Computed defect formation energy and outward shift of the neighbours of selected point defects in crystals that contain selenium

Below are the defect formation energy and outward shift of the neighbours of 13 point defects in crystals that contain selenium. The values are results of PET-OMat-S calculations carried out with UPET.

| crystal | crystal structure | defect | defect formation energy (eV) | mean outward shift of neighbours (Å) |
|---|---|---|---|---|
| ZnCr2Se4 | spinel | Se vacancy, cell of 27 atoms | 2.755 | 0.245 |
| In2TeSe | P4/mmm | Se-on-In antisite (next to 4 Se and 2 Te), cell of 32 atoms | 0.993 | 0.161 |
| Pb5SeS4 | C2/m | Pb vacancy (next to 4 S and 2 Se), cell of 29 atoms | 1.859 | 0.144 |
| Zn3Te2Se | P3m1 | Te-on-Se antisite, cell of 24 atoms | 0.369 | 0.118 |
| Zn3Cd2Se2S3 | R3m | S-on-Cd antisite (next to 4 S), cell of 30 atoms | 3.239 | −0.027 |
| Zr2As3Se | P4mm | As-on-Se antisite, cell of 24 atoms | 0.640 | −0.027 |
| Tl3AsSe3 | R3m | As-on-Tl antisite, cell of 28 atoms | 1.617 | −0.058 |
| Zn2SeS | P3m1 | S vacancy (site 3 of 3), cell of 35 atoms | 3.547 | −0.060 |
| NbSe2 | – | Se-on-Nb antisite, sheet, cell of 36 atoms | 0.934 | −0.065 |
| Bi4Te5Se | – | Te vacancy (site 1 of 3), sheet, cell of 19 atoms | 1.537 | −0.091 |
| ZnCd3Se2S2 | Cm | Cd vacancy (next to 2 S and 2 Se), cell of 31 atoms | 3.326 | −0.116 |
| ZnCdTeSe | Cm | Zn-on-Cd antisite, +2.25% biaxial strain in the (11-20) plane, cell of 32 atoms | 0.057 | −0.148 |
| ZnBeTeSe | Pmm2 | Be-on-Te antisite, cell of 32 atoms | 4.144 | −0.251 |

Of all crystals in the table, the Be-on-Te antisite in ZnBeTeSe has the highest defect formation energy, at 4.144 eV. The Zn-on-Cd antisite in ZnCdTeSe has the lowest, at 0.057 eV. The values show no clear connection between outward shift of the neighbours and defect formation energy. Separating the 4 crystals that contain sulfur from the others gives mean defect formation energies of 2.993 eV and 1.450 eV, respectively. The energies listed are for neutral defects, where atoms are exchanged with the pure elements.